For 12 crystals that contain oxygen, minimum direct gap and effective electron mass were computed with VASP at the r2SCAN+rVV10 level and are collected below. Prior to these calculations, the geometries were relaxed using PBEsol. The formula alone determines the mean atomic mass listed in the table.

```
crystal,structure,minimum direct gap (eV),mean atomic mass (u),electron mass (mₑ)
MgZn5O6,C222,1.5,37.27,0.22
HfSnO4,P2_1/m,3.3,60.20,0.43
HfSi2SnO8,Pmmm,2.6,40.11,0.51
HfSiN2O,Cc,4.0,50.12,0.52
BaSrZr2O6,Amm2,4.1,50.34,0.54
Si3GeO8,C2,5.4,23.74,0.56
Hf3GeO8,Immm,2.8,61.34,0.57
ZrHf3O8,Amm2,5.0,62.89,0.90
HfSO,P2_13,4.0,75.52,0.91
NbNO,P2_1/c,2.1,40.97,1.03
TiSi3O8,Immm,2.2,21.68,1.58
SrWO4,I4_1/a,4.7,55.91,3.13
```

With 3.13 mₑ, the effective electron mass of SrWO4 is the largest in the set. At the other end, MgZn5O6 has 0.22 mₑ. In this set, effective electron mass and minimum direct gap appear unrelated. Nearly the same effective electron mass (0.56 mₑ, 0.57 mₑ) does not imply similar minimum direct gap, as Si3GeO8 (5.4 eV) and Hf3GeO8 (2.8 eV) show.